### Crystals that contain bismuth and their elastic constant C44 and minimum optical phonon frequency

The table lists 15 crystals that contain bismuth. For each one it gives the elastic constant C44 and minimum optical phonon frequency. All values were calculated with MACE-MPA-0 in MACE.

```
crystal             structure  C44 (GPa)  min. optical phonon at Γ (cm⁻¹)
LaAlBi2O6                  R3      11.99                            69.50
AgPtRhBi                F-43m      42.42                            80.41
LiHf2BiO6               Fm-3m      47.49                          -265.70
Hf3Ru3BiAs2                P3      65.52                            38.72
ScIn2BiO6               P-3m1      59.86                           -70.26
TiBiO3       cubic perovskite      57.86                          -188.66
LuIn2BiO6               P-3m1      62.02                            43.55
NiBi2                    P31m       9.24                            41.03
LiBiO2                   R-3m      16.26                          -162.61
CdPtRhBi                F-43m      29.15                            62.93
RbRu2BiO6              P4/mmm      59.51                          -103.02
RbBiTe2              P6_3/mmc      11.42                            18.55
AlInBiAs                 P3m1      12.45                            39.20
LaRu2BiO6                  R3      43.76                            72.41
Zr5Bi3As             P6_3/mcm      64.67                            60.93
```

In this table, minimum optical phonon frequency and elastic constant C44 show no clear relation. 3 crystals in the table contain ruthenium. Their mean elastic constant C44 is 56.26 GPa. For the others, the mean is 35.40 GPa. Similar minimum optical phonon frequency does not mean similar elastic constant C44. Hf3Ru3BiAs2 has 38.72 cm⁻¹ and AlInBiAs has 39.20 cm⁻¹. But the elastic constant C44 is 65.52 GPa for Hf3Ru3BiAs2 and 12.45 GPa for AlInBiAs. Look at the sign of each phonon frequency. The program prints an imaginary frequency as a negative value. Such a value shows that the structure is not stable in this form.